### Log entry, point defects in crystals that contain thallium: substitution energy and maximum gap near the Fermi level

The table below lists the substitution energy and maximum gap near the Fermi level of 6 point defects in crystals that contain thallium, all calculated with r2SCAN in GPAW.

```
crystal  crystal structure                      defect  substitution energy (eV)  max. gap near the Fermi level (eV)
TlS                 I4/mcm  Cd-doped, cell of 32 atoms                      -0.2                                0.66
VTl3Se4              I-43m  Te-doped, cell of 32 atoms                       0.6                                1.66
GaTlTe2             I4/mcm  Cd-doped, cell of 32 atoms                       0.7                                0.69
AlTlS2            P6_3/mmc  In-doped, cell of 32 atoms                       1.3                                0.42
InTlSe2             I4/mcm  Sn-doped, cell of 32 atoms                       1.4                                0.64
TlCl                  Cmcm  Te-doped, cell of 24 atoms                       2.8                                1.86
```

The substitution energy ranges from -0.2 eV for Cd-doped TlS up to 2.8 eV for Te-doped TlCl. In this table, the maximum gap near the Fermi level and the substitution energy show no clear relation to each other. Keep in mind that the defects are neutral and that their energies assume atoms are exchanged with the pure elements.